## Calculated mean nearest-neighbour distance, formation energy and maximum zone-centre phonon frequency without LO shift for crystals of space group P4mm

We calculated the mean nearest-neighbour distance, formation energy and maximum zone-centre phonon frequency without LO shift of 15 crystals of space group P4mm with LDA. The calculations were run in CP2K, and the results are collected in the table below.

| crystal | mean nearest-neighbour distance (Å) | formation energy (eV/atom) | max. phonon at Γ, no LO shift (cm⁻¹) |
|---|---|---|---|
| PbZrO3 | 2.11 | -2.7287 | 579.29 |
| ZrTiGe2O6 | 1.96 | -2.4759 | 898.58 |
| MgSnO2 | 2.04 | -1.8243 | 610.06 |
| CuSnO2 | 2.00 | -0.9246 | 564.62 |
| GaCuO2 | 1.96 | -0.9240 | 550.84 |
| Rb2Ca2SbAs | 3.15 | -0.8748 | 219.56 |
| KTi2PC | 2.28 | -0.4420 | 612.01 |
| Cd3SnTeSe3 | 2.79 | -0.3785 | 165.53 |
| Zn4Te3Se | 2.61 | -0.3299 | 237.00 |
| CdSnTeSe | 2.84 | -0.3219 | 131.77 |
| CuSnS2 | 2.40 | -0.2517 | 325.48 |
| Ni4Te3Se | 2.43 | -0.1149 | 264.86 |
| In2BiSb | 3.01 | 0.0015 | 138.72 |
| Al2TlPC | 2.21 | 0.1208 | 628.81 |
| Zn2HgBiP | 2.61 | 0.1356 | 274.01 |

As a rule, crystals with a higher maximum zone-centre phonon frequency without LO shift have a smaller mean nearest-neighbour distance, though the tendency is not strict. Compare Al2TlPC with GaCuO2: the maximum zone-centre phonon frequency without LO shift of Al2TlPC is higher (628.81 cm⁻¹ against 550.84 cm⁻¹), while its mean nearest-neighbour distance is larger (2.21 Å against 1.96 Å). This runs against the tendency.